Substitution energy, density of states near the Fermi level and distance to the site's neighbours of point defects in crystals that contain germanium

Here we compare 6 point defects in crystals that contain germanium. For each, the table gives the substitution energy, density of states near the Fermi level and distance to the site's neighbours. These were calculated with r2SCAN+rVV10, using the unnamed code.

```
crystal      crystal structure                      defect  substitution energy (eV)  DOS within 0.4 eV of the Fermi level (states/eV per atom)  mean distance to neighbours (Å)
Ti4Co7Ge6                Im-3m  Sn-doped, cell of 34 atoms                       1.2                                                      0.740                             2.50
SrNi2Ge               P6_3/mmc  Pd-doped, cell of 32 atoms                      −0.4                                                      0.563                             2.53
Pt2Ge                    P-62m  Ni-doped, cell of 27 atoms                       0.3                                                      0.222                             2.76
Ge2Sb2Te5                P-3m1  Lu-doped, cell of 36 atoms                      −3.3                                                      0.202                             3.01
Ge2SnSb2Te6                R3m  Cu-doped, cell of 33 atoms                       0.1                                                      0.159                             2.55
Ge3Sb2Se6                  R3m  Cd-doped, cell of 33 atoms                      −1.4                                                      0.107                             2.83
```

The range of the distance to the site's neighbours runs from 2.50 Å for Sn-doped Ti4Co7Ge6 to 3.01 Å for Lu-doped Ge2Sb2Te5. Crystals with a higher substitution energy mostly have a smaller distance to the site's neighbours. This is a tendency, not a strict rule.

Ni-doped Pt2Ge and Pd-doped SrNi2Ge do not fit the tendency. Ni-doped Pt2Ge has a higher substitution energy (0.3 eV, against −0.4 eV for Pd-doped SrNi2Ge). Its distance to the site's neighbours is larger all the same (2.76 Å, against 2.53 Å). Split the table into two groups. The 3 crystals that contain antimony average 2.80 Å in distance to the site's neighbours. The rest average 2.60 Å.

The defect energies use the pure elements as the source and sink of atoms. The defects themselves are neutral.